### Worked example: minimum direct gaps of crystals of two elements

Using FLEUR at the revPBE level, we computed the minimum direct gaps of 10 crystals of two elements. The table collects these results. Before the calculations, all structures were relaxed with a different method, PBE. The mean atomic mass in the table is not a result of the calculations. It follows from the formula alone.

```
crystal    structure  mean atomic mass (u)  minimum direct gap (eV)
Si3N4         P6_3/m                  20.0                    4.516
Y2O3           P-3m1                  45.2                    4.513
Si3N4          Fd-3m                  20.0                    3.434
Li2O           Pn-3m                  10.0                    3.259
NaS         P6_3/mmc                  27.5                    1.328
CdTe     zinc blende                 120.0                    0.694
Si3Ge           P3m1                  39.2                    0.680
CuBr        wurtzite                  71.7                    0.559
SiGe        wurtzite                  50.4                    0.424
RuSi           P2_13                  64.6                    0.330
```

The minimum direct gap ranges from 0.330 eV for RuSi to 4.516 eV for Si3N4 (P6_3/m). In most cases, the crystal with the larger minimum direct gap has the lower mean atomic mass. Compare CdTe with SiGe. Although CdTe has the larger minimum direct gap of the two (0.694 eV against 0.424 eV), its mean atomic mass of 120.0 u is higher than the 50.4 u of SiGe.